This table gives 8 films with (001) faces that contain antimony with their surface energy and mean nearest-neighbour distance, calculated in SevenNet with SevenNet-l3i5.

| crystal | crystal structure | film | surface energy (J/m²) | mean nearest-neighbour distance (Å) |
|---|---|---|---|---|
| Sb3N5(001) | Cmcm | 10.4 Å | 1.3 | 2.0556 |
| RuSbTe(001) | P2_1/c | 6.1 Å | 0.7 | 2.5954 |
| CoSbS(001) | P2_13 | 11.7 Å | 0.6 | 2.3398 |
| PtSb2(001) | Pa-3 | 9.8 Å | 0.6 | 2.6687 |
| Ti3Sn2Sb2(001) | C2/m | 10.7 Å | 0.5 | 2.7369 |
| PdSb2(001) | Pa-3 | 6.5 Å | 0.5 | 2.6637 |
| SnSb(001) | rock salt | 9.1 Å | 0.3 | 3.0205 |
| NaMgSb(001) | P4/nmm | 7.6 Å | 0.2 | 3.0968 |

Surface energy tends to be lower where mean nearest-neighbour distance is larger. One exception: the mean nearest-neighbour distance of RuSbTe(001) is larger than that of CoSbS(001), 2.5954 Å against 2.3398 Å, yet its surface energy, 0.7 J/m², is higher than 0.6 J/m². The largest mean nearest-neighbour distance belongs to NaMgSb(001) (3.0968 Å), the smallest mean nearest-neighbour distance to Sb3N5(001) (2.0556 Å).